Table of band gaps for crystals that contain aluminium

Calculated band gaps for 7 crystals that contain aluminium. Method: PW91. Code: Quantum ESPRESSO. Relaxation was done separately, with PBEsol. Not computed: mean atomic mass. It is fixed by the formula.

| crystal | band gap (eV) | mean atomic mass (u) |
|---|---|---|
| AlInB4As2P4 (P-4m2) | 0.197 | 38.2 |
| YSc3Al3In2N9 (P31m) | 1.637 | 36.7 |
| GaAl3As4 (Amm2) | 1.113 | 56.3 |
| Al2AsP (R3m) | 1.327 | 40.0 |
| Al2O3 (R-3c) | 6.151 | 20.4 |
| AlInP2 (R3m) | 1.381 | 50.9 |
| AlGa2N3 (P3m1) | 2.412 | 34.7 |

Band gap runs from 0.197 eV for AlInB4As2P4 up to 6.151 eV for Al2O3. Mean atomic mass and band gap tend to move in opposite directions here. There are exceptions. Compare AlInP2 and AlInB4As2P4. AlInP2 has the higher mean atomic mass, 50.9 u against 38.2 u. But its band gap is larger, 1.381 eV against 0.197 eV. Split the table. The 3 crystals that contain arsenic have a mean band gap of 0.879 eV. The remaining ones have 2.895 eV.